Computed electron affinity and band gap for films that contain antimony

Below are electron affinity and band gap for 9 films that contain antimony. All numbers come from our own PBEsol calculations in Quantum ESPRESSO 7.5.

| crystal | crystal structure | film | electron affinity (eV) | band gap (eV) |
|---|---|---|---|---|
| Al3SbAsP(010) | Cm | 6.1 Å | 5.2 | 0.15 |
| BiSb(11-20) | R3m | 6.7 Å | 4.4 | 0.18 |
| In5Sb3P2(100) | Imm2 | 6.6 Å | 4.6 | 0.28 |
| Ga4Sb2AsP(010) | Cm | 10.3 Å | 4.2 | 0.61 |
| AlGaInSb3(11-20) | P3m1 | 8.9 Å | 4.0 | 0.69 |
| NaSbO3(100) | Pnma | 11.0 Å | 5.3 | 0.90 |
| In2SbP(11-20) | R3m | 8.8 Å | 3.9 | 0.91 |
| Ga4InSb4P(010) | Cm | 4.3 Å | 3.9 | 1.08 |
| KSbF6(001) | Fm-3m | 4.5 Å | 3.9 | 5.48 |

Averaged over the 3 crystals that contain gallium, the electron affinity is 4.0 eV, against 4.5 eV for the rest. The table shows the band gap mostly running against the electron affinity: larger electron affinity, smaller band gap. Not every pair follows the pattern. For NaSbO3(100) and BiSb(11-20), the electron affinities are 5.3 eV and 4.4 eV, so NaSbO3(100) has the larger electron affinity, yet the band gaps are 0.90 eV and 0.18 eV, and the band gap of NaSbO3(100) is the larger one.